## The defect formation energy, outward shift of the neighbours and density of states near the Fermi level of point defects in crystals that contain phosphorus from calculation

Calculated values of defect formation energy, outward shift of the neighbours and density of states near the Fermi level for 10 point defects in crystals that contain phosphorus are collected in the table. All calculations used r2SCAN+rVV10 and were run in the unnamed plane-wave code.

| crystal | crystal structure | defect | defect formation energy (eV) | mean outward shift of neighbours (Å) | DOS within 0.4 eV of the Fermi level (states/eV per atom) |
|---|---|---|---|---|---|
| InBP2 | P3m1 | In-on-B antisite, cell of 36 atoms | -1.2 | 0.39 | 0.08 |
| CaCuP | P6_3/mmc | P vacancy, cell of 23 atoms | 4.3 | 0.12 | 0.29 |
| SrCaCu2P2 | P-3m1 | Ca-on-Cu antisite, cell of 24 atoms | 1.7 | 0.12 | 0.30 |
| VCrP2Se8 | C2 | Cr-on-P antisite, cell of 36 atoms | -0.5 | 0.07 | 0.20 |
| Co2P | I4/mmm | Co vacancy, +1.5% biaxial strain in the (001) plane, cell of 23 atoms | 1.4 | 0.03 | 0.56 |
| LiNi2P2 | I4/mmm | P vacancy, cell of 24 atoms | 2.7 | 0.03 | 0.51 |
| TaNbAsP | Imm2 | P vacancy, cell of 35 atoms | 4.8 | 0.02 | 0.28 |
| MoP | WC type | P vacancy, cell of 35 atoms | 3.4 | 0.01 | 0.49 |
| Sc7P3 | P6_3mc | P vacancy, cell of 39 atoms | 0.7 | -0.03 | 0.92 |
| V5P3N | P6_3/mcm | V vacancy (8-fold site), cell of 35 atoms | 0.6 | -0.08 | 0.75 |

Ordered by density of states near the Fermi level, the crystals fall roughly into the reverse order of outward shift of the neighbours. Compared with the P vacancy in TaNbAsP, the Ca-on-Cu antisite in SrCaCu2P2 has a higher density of states near the Fermi level (0.30 states/eV per atom against 0.28 states/eV per atom) but a larger outward shift of the neighbours (0.12 Å against 0.02 Å), contrary to the trend. The Co vacancy in Co2P and the P vacancy in MoP also break the trend: the density of states near the Fermi level of the Co vacancy in Co2P is higher, at 0.56 states/eV per atom compared with 0.49 states/eV per atom, yet its outward shift of the neighbours is larger, at 0.03 Å compared with 0.01 Å. The outward shift of the neighbours ranges from -0.08 Å for the V vacancy in V5P3N to 0.39 Å for the In-on-B antisite in InBP2. The defects are neutral, and their energies refer to atoms exchanged with the pure elements.